## Mean nearest-neighbour distance and density of crystals that contain copper

The mean nearest-neighbour distance and density of 12 crystals that contain copper are listed in the table below. All values were calculated at the PET-OMAD-S level with UPET 0.3.1.

\begin{tabular}{lrr}
\hline
crystal & mean nearest-neighbour distance (Å) & density (g/cm³) \\
\hline
CuAu2Sn3 (Cmc2\_1) & 2.706 & 10.7 \\
LaCuAs2 (P4/nmm) & 2.703 & 7.2 \\
CuAu2Sn3 (R-3c) & 2.684 & 10.6 \\
AlCu2Ag2 (R3m) & 2.601 & 8.5 \\
ZnCdCu2Ag2 (Imm2) & 2.597 & 9.1 \\
CuAg2 (I4/mcm) & 2.546 & 10.1 \\
In3CuAs2Se2 (P-4m2) & 2.543 & 5.7 \\
CdCu2SnSe4 (I-42m) & 2.447 & 5.8 \\
CdCu2SnS4 (I-42m) & 2.331 & 4.9 \\
MgCu2SeS2 (P3m1) & 2.300 & 4.2 \\
Cu2SiS3 (Cmc2\_1) & 2.168 & 4.1 \\
CuBSe2 (I-42d) & 2.149 & 5.8 \\
\hline
\end{tabular}

Among the crystals considered, CuAu2Sn3 (Cmc2_1) has the largest mean nearest-neighbour distance, at 2.706 Å, while the smallest mean nearest-neighbour distance, 2.149 Å, is obtained for CuBSe2. On the whole, crystals with a larger mean nearest-neighbour distance are found to have a higher density.

An exception is found for LaCuAs2 and CuAg2. The mean nearest-neighbour distance of LaCuAs2 is larger (2.703 Å against 2.546 Å), yet its density is lower (7.2 g/cm³ against 10.1 g/cm³). An additional counterexample is provided by CdCu2SnS4 relative to CuBSe2. The larger mean nearest-neighbour distance is found for CdCu2SnS4 (2.331 Å, as opposed to 2.149 Å), while the density of CdCu2SnS4, at 4.9 g/cm³, is lower than that of CuBSe2 at 5.8 g/cm³. A similar mean nearest-neighbour distance does not imply a similar density, as shown by CuAu2Sn3 (Cmc2_1) (2.706 Å, 10.7 g/cm³) and LaCuAs2 (2.703 Å, 7.2 g/cm³).